## Computed density and minimum optical phonon frequency of crystals of two elements

Using PBE in VASP, we computed the density and minimum optical phonon frequency of 9 crystals of two elements. The table summarizes these results.

| crystal | structure | density (g/cm³) | min. optical phonon at Γ (cm⁻¹) |
|---|---|---|---|
| TaSi2 | I4/mmm | 8.889 | 260.74 |
| VAl | P4/mmm | 4.531 | 252.51 |
| Nb3Mo | Fm-3m | 8.956 | 185.12 |
| AlSn | WC type | 4.765 | 122.29 |
| SiGe | Fmmm | 3.598 | 108.55 |
| NaSb | P4/mmm | 4.552 | 106.56 |
| Pt2Os | Immm | 21.305 | 99.27 |
| LuGa3 | Cu3Au type | 8.492 | 89.83 |
| Rb3As | P6_3/mmc | 3.059 | 34.93 |

Pt2Os has the highest density in the table, at 21.305 g/cm³. Rb3As has the lowest, at 3.059 g/cm³. Knowing the density of a crystal here does not indicate its minimum optical phonon frequency in any clear way. VAl and NaSb have nearly the same density, at 4.531 g/cm³ and 4.552 g/cm³. Their minimum optical phonon frequencies differ clearly, at 252.51 cm⁻¹ and 106.56 cm⁻¹.